We calculate the lattice parameter c and density of states near the Fermi level of 7 crystals of space group P-62m that contain ruthenium with PBE, using Quantum ESPRESSO 7.5, and collect the results in the table below.

```
crystal   c (Å)  DOS within 0.2 eV of the Fermi level (states/eV per atom)
PtRu2    4.3828                                                      1.203
NiRu2    4.1907                                                      1.212
CoRu2    4.1720                                                      1.247
PdRuSi   3.7292                                                      0.873
ScRuP    3.6303                                                      0.329
LiRuP    3.3116                                                      0.284
ZrRuC    3.3047                                                      0.505
```

CoRu2 has the highest density of states near the Fermi level in the table, 1.247 states/eV per atom, and LiRuP has the lowest, 0.284 states/eV per atom. In general, a higher density of states near the Fermi level goes with a larger lattice parameter c in this table. CoRu2 and PtRu2 go against the tendency. The density of states near the Fermi level of CoRu2 is higher (1.247 states/eV per atom, compared with 1.203 states/eV per atom), and still its lattice parameter c is smaller: 4.1720 Å compared with 4.3828 Å.